For 8 crystals that contain phosphorus, I computed the basal-plane phonon-limited electron mobility at 300 K and band gap with VASP at the r2SCAN level, and the results are collected in the following table. Mobilities combine HSE06 bands (VASP) with GGA electron–phonon couplings (Quantum ESPRESSO).

| crystal | structure | basal-plane phonon-limited electron mobility at 300 K (cm²/(V s)) | band gap (eV) |
|---|---|---|---|
| AlGaTlP3 | P3m1 | 2284 | 0.90 |
| Al2BP3 | I-4m2 | 687 | 1.18 |
| Al3AsP2 | I-4m2 | 508 | 1.83 |
| Al3As2P | I-4m2 | 485 | 1.80 |
| Al2GaP3 | I-4m2 | 413 | 1.91 |
| AlGa2P3 | I-4m2 | 301 | 1.91 |
| AlGa2AsP2 | I-4m2 | 284 | 1.77 |
| SrCa2P2 | P-3m1 | 33 | 1.98 |

The table shows a general trend of smaller band gaps in crystals with higher basal-plane phonon-limited electron mobilities at 300 K. The tendency does not hold for Al3AsP2 and AlGa2AsP2. The basal-plane phonon-limited electron mobility at 300 K is 508 cm²/(V s) for Al3AsP2 and 284 cm²/(V s) for AlGa2AsP2, so it is higher for Al3AsP2, whereas the band gap of Al3AsP2 (1.83 eV) is larger than that of AlGa2AsP2 (1.77 eV). Of the crystals in the table, AlGaTlP3 has the highest basal-plane phonon-limited electron mobility at 300 K (2284 cm²/(V s)) and SrCa2P2 the lowest (33 cm²/(V s)).